### Results for films with (110) faces: band gap, surface energy, mean nearest-neighbour distance and work function

Below are the band gap, surface energy, mean nearest-neighbour distance and work function of 11 films with (110) faces. All values were calculated with WC in SIESTA.

```
crystal       crystal structure    film  band gap (eV)  surface energy (J/m²)  mean nearest-neighbour distance (Å)  work function (eV)
ZnNi(110)                P4/mmm   9.6 Å           0.00                    2.3                                2.444                 4.4
NiCu(110)                P4/mmm  14.0 Å           0.00                    2.5                                2.445                 4.9
NiCu2(110)                 Immm  10.2 Å           0.00                    2.2                                2.453                 5.0
LuS(110)              rock salt   9.4 Å           0.00                    1.3                                2.616                 2.7
InBi(110)           zinc blende  14.5 Å           0.00                    0.3                                2.916                 4.0
BaCa(110)             CsCl type  13.1 Å           0.00                    0.6                                3.816                 1.1
FeN(110)            zinc blende   7.5 Å           0.00                    1.8                                1.777                 5.0
ScInN2(110)              P4/mmm   6.8 Å           0.00                    1.1                                2.235                 3.9
GaBi(110)           zinc blende  11.4 Å           0.00                    0.4                                2.751                 3.9
LiPd2Sb(110)            Heusler  11.3 Å           0.00                    1.0                                2.666                 4.1
Al3Rh(110)               P4/mmm   4.0 Å           0.00                    1.7                                2.607                 4.3
```

On the whole, the mean nearest-neighbour distance fell as the surface energy rose, though not in every case. This did not hold for NiCu(110) and FeN(110). NiCu(110) had a higher surface energy (2.5 J/m², against 1.8 J/m² for FeN(110)), and yet its mean nearest-neighbour distance was larger: 2.445 Å against 1.777 Å. The surface energy ranged from 0.3 J/m² for InBi(110) to 2.5 J/m² for NiCu(110).